Bulk modulus, elastic constant C11, lattice parameter a and Fermi velocity of crystals with the Heusler structure: calculated values

Calculations with PBE in SIESTA provided the bulk modulus, elastic constant C11, lattice parameter a and Fermi velocity of the 11 crystals with the Heusler structure collected in the following table.

```
crystal  bulk modulus (GPa)  C11 (GPa)  a (Å)  mean Fermi velocity (×10⁵ m/s)
AlRu2Mo              243.16      319.7  6.127                            2.34
Li2LaCd               35.98       51.0  7.196                            2.65
TiCo2Hg              169.43      217.1  6.071                            2.74
TiNbRu2              227.70      296.1  6.270                            3.25
TiAlRu2              210.95      334.3  6.099                            3.28
Li2LaGa               37.67       69.1  6.917                            3.70
ScZn2Au              111.46      127.1  6.391                            6.48
Al2RhOs              220.16      378.6  6.031                            7.97
LuMgZn2               79.57      119.8  6.687                            8.54
Li2InCu               44.44       52.6  6.298                           10.45
Zn2AgAu              126.54      129.5  6.308                           14.59
```

The bulk modulus and the elastic constant C11 vary largely in the same direction: a higher bulk modulus usually coincides with a higher elastic constant C11. A counterexample is provided by AlRu2Mo and Al2RhOs. With a bulk modulus of 243.16 GPa, AlRu2Mo exceeds the 220.16 GPa of Al2RhOs in this respect, yet its elastic constant C11 is lower: 319.7 GPa, as opposed to 378.6 GPa for Al2RhOs. Another exception concerns TiNbRu2, whose bulk modulus of 227.70 GPa is higher than the 210.95 GPa of TiAlRu2, while its elastic constant C11 of 296.1 GPa is nonetheless lower than the 334.3 GPa of TiAlRu2. Taken as a group, the 3 crystals that contain lithium reach a mean bulk modulus of 39.36 GPa. The mean for the rest of the table is 173.62 GPa. The values of the bulk modulus span the interval between 35.98 GPa, found for Li2LaCd, and 243.16 GPa, found for AlRu2Mo.